Density and volume per atom for a set of crystals of two elements

Using PBEsol+SOC as implemented in VASP, the density and volume per atom of 10 crystals of two elements were calculated. The results are shown below. The mean atomic mass is taken from the formula of each crystal, not from the calculations.

| crystal | mean atomic mass (u) | density (g/cm³) | volume per atom (Å³) |
|---|---|---|---|
| MgSe (zinc blende) | 51.64 | 3.28 | 26.17 |
| PtS2 (CdI2 type) | 86.40 | 8.17 | 17.56 |
| WC (rock salt) | 97.93 | 15.77 | 10.31 |
| LiBr (rock salt) | 43.42 | 3.64 | 19.82 |
| GaN (zinc blende) | 41.87 | 6.12 | 11.35 |
| AlRu (CsCl type) | 64.03 | 8.06 | 13.19 |
| BaS (rock salt) | 84.70 | 4.37 | 32.19 |
| GaSb (zinc blende) | 95.74 | 5.55 | 28.62 |
| CdS (wurtzite) | 72.23 | 4.83 | 24.86 |
| CdSe (zinc blende) | 95.69 | 5.62 | 28.27 |

Among these crystals, WC has the highest density, at 15.77 g/cm³, and MgSe the lowest, at 3.28 g/cm³. Crystals with a larger volume per atom mostly have a lower density. GaSb goes against this trend. Its volume per atom is larger than that of LiBr, 28.62 Å³ against 19.82 Å³. Yet its density is higher, 5.55 g/cm³ against 3.64 g/cm³. Even with more volume per atom, GaSb ends up denser than LiBr, because its mean atomic mass of 95.74 u exceeds the 43.42 u of LiBr. Since density is mean atomic mass over volume per atom, the heavier atoms decide the outcome. The tendency is broken again by PtS2 and GaN. With 17.56 Å³, the volume per atom of PtS2 is larger than the 11.35 Å³ of GaN, whereas its density is higher, at 8.17 g/cm³ compared with 6.12 g/cm³. The atoms of PtS2 are heavier on average than those of GaN (86.40 u against 41.87 u). Because density is mean atomic mass over volume per atom, this explains why PtS2 is denser despite its larger volume per atom.